## Crystals of three elements and their density of states near the Fermi level and mean nearest-neighbour distance

For 9 crystals of three elements, the table gives the density of states near the Fermi level and mean nearest-neighbour distance. These values come from calculations with HISS+SOC, carried out in the unnamed plane-wave code.

```
crystal,structure,DOS within 0.2 eV of the Fermi level (states/eV per atom),mean nearest-neighbour distance (Å)
RhIrW6,Pm-3,0.64,2.55
PdRhO2,R-3m,0.08,1.99
CoPdO2,R-3m,0.07,1.91
HfNiSi2,Pmn2_1,0.19,2.42
Ba2IrO4,I4/mmm,0.17,2.20
ZrNiSi2,Pmn2_1,0.19,2.43
PdIrO2,R-3m,0.09,2.00
NiPtSi2,Pmn2_1,0.22,2.33
Co2Sn3Pb,Fmm2,0.30,2.68
```

Of all the crystals listed, RhIrW6 has the highest density of states near the Fermi level (0.64 states/eV per atom) and CoPdO2 the lowest (0.07 states/eV per atom). As a rule, though not a strict one, the crystals with a larger mean nearest-neighbour distance are also those with a higher density of states near the Fermi level. One exception is ZrNiSi2 compared with NiPtSi2. Although the mean nearest-neighbour distance of ZrNiSi2 is larger, at 2.43 Å against 2.33 Å, its density of states near the Fermi level of 0.19 states/eV per atom is lower than the 0.22 states/eV per atom of NiPtSi2. If we separate out the 4 crystals that contain oxygen, their mean density of states near the Fermi level is 0.10 states/eV per atom, against 0.31 states/eV per atom for the rest.